## Computed formation energy and lattice parameter c of selected crystals of the NiAs type that contain arsenic

This table holds calculated formation energy and lattice parameter c for 7 crystals of the NiAs type that contain arsenic. The calculations were done in CP2K 2026.2 at the LDA level.

```
crystal  formation energy (eV/atom)   c (Å)
FeAs                          -0.17  4.7954
MnAs                          -0.25  5.3097
CoAs                          -0.31  4.9116
MoAs                          -0.25  6.6731
NiAs                          -0.30  4.8521
CrAs                          -0.15  5.4859
TiAs                          -1.02  6.0326
```

The highest formation energy in the table belongs to CrAs, at -0.15 eV/atom. The lowest belongs to TiAs, at -1.02 eV/atom. Knowing the formation energy of a crystal in this table tells little about its lattice parameter c.